The table lists Poisson's ratio, longitudinal speed of sound and elastic constant C33 for 9 crystals that contain sulfur. We compute every value with MACE-MPA-0, running MACE 0.3.16.

```
crystal     structure  Poisson's ratio  longitudinal speed of sound (km/s)  C33 (GPa)
EuTlSeS           R3m             0.31                                 2.7       31.8
Zn3Cd2Se4S        R3m             0.33                                 3.9       96.4
SnSbPS6            R3             0.31                                 4.1       47.7
Ba3CaRu2S9      P-3m1             0.39                                 4.3       78.2
Zn6TeSe2S3       P3m1             0.31                                 4.4      112.8
Mg2InAgS4       I-42m             0.37                                 4.6       65.6
MgS          wurtzite             0.34                                 6.3       76.5
Mg3FeS8           R-3             0.25                                 6.4      121.5
VS             I4_1md             0.27                                 7.3      257.9
```

When the elastic constant C33 goes up, the longitudinal speed of sound mostly goes up with it. Take Zn3Cd2Se4S and Mg2InAgS4. The elastic constant C33 of Zn3Cd2Se4S is higher, 96.4 GPa against 65.6 GPa, but its longitudinal speed of sound, 3.9 km/s, is lower than that of Mg2InAgS4, 4.6 km/s.

Averaging the longitudinal speed of sound over the 3 crystals that contain selenium gives 3.7 km/s. Over the remaining crystals it gives 5.5 km/s. If we scan the longitudinal speed of sound column, VS comes out on top and EuTlSeS ends up at the bottom.